# Calculated maximum atomic spin moment and outward shift of the neighbours for point defects in crystals that contain oxygen

Below are maximum atomic spin moment and outward shift of the neighbours of 6 point defects in crystals that contain oxygen. All values were calculated with PBEsol using Quantum ESPRESSO.

| crystal | crystal structure | defect | max. spin moment of an atom (μB) | mean outward shift of neighbours (Å) |
|---|---|---|---|---|
| BaMnO3 | P6_3/mmc | Mn vacancy, cell of 39 atoms | 2.1 | 0.19 |
| BAsO4 | I-4 | B-on-As antisite, cell of 30 atoms | 0.3 | -0.28 |
| BaTiO3 | cubic perovskite | Ba vacancy, cell of 34 atoms | 0.1 | 0.04 |
| TiGeO4 | I4_1/a | Ge vacancy, cell of 23 atoms | 0.6 | 0.16 |
| Al2GaInO6 | R3 | Al vacancy (site 1 of 2), cell of 39 atoms | 0.3 | 0.18 |
| CsRbO | half-Heusler | Cs vacancy, −0.5% biaxial strain in the (001) plane, cell of 23 atoms | 0.2 | 0.09 |

The outward shift of the neighbours is largest for the Mn vacancy in BaMnO3 at 0.19 Å and smallest for the B-on-As antisite in BAsO4 at -0.28 Å. The outward shift of the neighbours and the maximum atomic spin moment tend to increase together across the table. The Cs vacancy in CsRbO and the B-on-As antisite in BAsO4 go against this: the Cs vacancy in CsRbO has the larger outward shift of the neighbours (0.09 Å against -0.28 Å), yet its maximum atomic spin moment is smaller, 0.2 μB against 0.3 μB.